# Calculated distance to the site's neighbours, substitution energy and change in volume per atom for yttrium-doped crystals

We report the distance to the site's neighbours, substitution energy and change in volume per atom of 7 yttrium-doped crystals. All values were computed with r2SCAN in the unnamed plane-wave code.

```
crystal  crystal structure                                                               defect  mean distance to neighbours (Å)  substitution energy (eV)  change in volume (%)
VO2               P4_2/mnm                                            Y-doped, cell of 24 atoms                             2.20                    -1.580                  5.81
CuScO2            P6_3/mmc                                            Y-doped, cell of 32 atoms                             2.23                     0.355                  2.53
HfPt3             P6_3/mmc                                            Y-doped, cell of 32 atoms                             2.87                     0.245                  0.79
La                     hcp  Y-doped, +0.8% biaxial strain in the (0001) plane, cell of 36 atoms                             3.71                     0.056                 -0.22
ThSbTe              P4/nmm                                            Y-doped, cell of 24 atoms                             3.27                    -0.500                 -0.70
ThWB4                 Cmmm                                            Y-doped, cell of 24 atoms                             2.89                    -0.316                 -1.53
SrHfP2                R-3m                                            Y-doped, cell of 28 atoms                             2.90                    -0.810                 -2.00
```

The distance to the site's neighbours reaches its maximum of 3.71 Å for Y-doped La. Its minimum, 2.20 Å, belongs to Y-doped VO2. Crystals with a larger change in volume per atom tend to have a smaller distance to the site's neighbours. The trend is not strict. Compare Y-doped La with Y-doped ThWB4. The change in volume per atom is larger for Y-doped La (-0.22 % against -1.53 %). The distance to the site's neighbours is larger for Y-doped La (3.71 Å against 2.89 Å). All defects are neutral, and their energies are given for exchange of atoms with the pure elements.